Below are 6 crystals of space group F-43m, each with its longitudinal speed of sound, Young's modulus and bulk modulus as calculated with PBEsol in VASP.

| crystal | longitudinal speed of sound (km/s) | Young's modulus (GPa) | bulk modulus (GPa) |
|---|---|---|---|
| BaSrNbAlO6 | 7.31 | 272 | 177.10 |
| LuYCuOs | 4.03 | 133 | 118.66 |
| MgZnFeH6 | 6.25 | 127 | 95.59 |
| Li2CuSb | 4.52 | 95 | 58.87 |
| SrCaOsH6 | 4.45 | 90 | 58.14 |
| RbKWCl6 | 2.68 | 21 | 15.95 |

The longitudinal speed of sound ranges from 2.68 km/s for RbKWCl6 up to 7.31 km/s for BaSrNbAlO6. Crystals with a higher bulk modulus mostly have a higher longitudinal speed of sound too. Li2CuSb and LuYCuOs are one counterexample. The bulk modulus of LuYCuOs (118.66 GPa) is higher than that of Li2CuSb (58.87 GPa), but the longitudinal speed of sound of LuYCuOs (4.03 km/s) is lower than that of Li2CuSb (4.52 km/s). Calculations of this kind do not show whether all of these crystals can be made, and some of them exist only on paper.